Calculations with r2SCAN+rVV10 in VASP gave the volumes per atom of 7 crystals with the fluorite structure shown in the table. Mean atomic mass is derived from the formula, not from the calculations.

```
crystal  volume per atom (Å³)  mean atomic mass (u)
PbSe2                    29.0                   122
PbS2                     25.0                    90
NiTe2                    23.1                   105
WS2                      16.7                    83
CdF2                     13.0                    50
SnO2                     10.8                    50
BeH2                      5.1                     4
```

Volume per atom ranges from 5.1 Å³ for BeH2 to 29.0 Å³ for PbSe2. The data show a general tendency for volume per atom to increase as mean atomic mass increases. One exception: mean atomic mass is 105 u for NiTe2 and 90 u for PbS2, while volume per atom is 23.1 Å³ for NiTe2 and 25.0 Å³ for PbS2, so the volume per atom of NiTe2 is smaller despite its higher mean atomic mass.